**Crystals of three elements, calculated volume per atom and density**

The table lists volume per atom and density for 11 crystals of three elements, calculated with PBE in VASP.

```
crystal         structure  volume per atom (Å³)  density (g/cm³)
MgRuO              P4/mmm                  12.8             6.11
LaTlS2             P4/mmm                  27.3             6.20
CaLiF3   cubic perovskite                  10.6             3.26
SrCdCl4            P4/mmm                  26.5             3.57
Ba2ZrO3            P4/mmm                  15.9             7.19
ScZnF2             P4/mmm                  14.1             4.37
LaTl3H6            P4/mmm                  17.1             7.35
Yb3BP3              Pm-3m                  23.2             6.36
KHf3O2              P-6m2                  18.9             8.90
MgBe3Ge            P6/mmm                  19.7             2.09
NaAg2I3              R-3m                  52.6             3.26
```

The volume per atom does not follow the density in any clear way. To get the density in g/cm³, divide the mean atomic mass (u) by the volume per atom (Å³) and multiply by 1.6605. The highest density belongs to KHf3O2 (8.90 g/cm³), the lowest to MgBe3Ge (2.09 g/cm³).